For 7 films that contain arsenic we calculated the electron affinity, band gap and mean nearest-neighbour distance with r2SCAN in the unnamed code. The values are set out in the following table.

```
crystal            crystal structure    film  electron affinity (eV)  band gap (eV)  mean nearest-neighbour distance (Å)
RuAs2(010)                      Pnnm   6.2 Å                    4.85            0.2                                 2.39
AlGaBAs3(11-20)                 P3m1   5.8 Å                    4.23            0.5                                 2.20
Al3InSb3As(11-20)                R3m   8.7 Å                    4.06            0.8                                 2.58
Al4Sb3As(11-20)                  R3m  10.7 Å                    4.31            0.9                                 2.57
AlGaInAs3(10-10)              P6_3mc  10.6 Å                    3.91            1.2                                 2.47
GaAlAs2(110)                   I-42d  18.0 Å                    4.13            1.3                                 2.44
AlGaAsN(11-20)                  P3m1   3.6 Å                    3.02            2.7                                 1.95
```

In this table there is no clear relationship between band gap and mean nearest-neighbour distance. For mean nearest-neighbour distance, the extremes are Al3InSb3As(11-20) at 2.58 Å and AlGaAsN(11-20) at 1.95 Å, the former being the largest and the latter the smallest in the table.